Using VASP 6.6.1 at the rVV10 level, we computed the band gaps of 13 crystals that contain lanthanum. The table collects these results. Each crystal structure was first relaxed with PBE, and the calculations started from these geometries. No calculation is behind the mean atomic mass. The formula of each crystal determines it.

| crystal | structure | band gap (eV) | mean atomic mass (u) |
|---|---|---|---|
| LaNbO4 | I4_1/a | 4.11 | 49.30 |
| LaGa2Pd2 | P4/nmm | 0.00 | 98.24 |
| LaIr3Si2 | P6/mmm | 0.00 | 128.62 |
| LaGaPd2Sb | Pma2 | 0.00 | 108.65 |
| LaMnSi | P4/nmm | 0.00 | 73.98 |
| La2BiClF2 | P4mm | 0.18 | 93.37 |
| LaNbO4 | P-4m2 | 1.34 | 49.30 |
| LaCuSeO | P4/nmm | 1.46 | 74.36 |
| LaGaPd2Sb | P4/nmm | 0.00 | 108.65 |
| La2SbClF2 | P4mm | 0.20 | 78.84 |
| LaPd2Sb2 | P4/nmm | 0.00 | 119.05 |
| La2MgTiO6 | P2_1/c | 3.17 | 44.60 |
| La2AsClF2 | P4mm | 0.28 | 71.03 |

In most cases, the crystal with the larger band gap has the lower mean atomic mass. La2BiClF2 and LaMnSi go against this. The band gap is larger for La2BiClF2 (0.18 eV) than for LaMnSi (0.00 eV), whereas the mean atomic mass of La2BiClF2, 93.37 u, is higher than that of LaMnSi, 73.98 u. The 4 crystals that contain oxygen have a mean band gap of 2.52 eV, the others one of 0.07 eV. In the series La2AsClF2 0.28 eV, La2SbClF2 0.20 eV, La2BiClF2 0.18 eV, one element moves down its group of the periodic table, and the band gap falls at each step.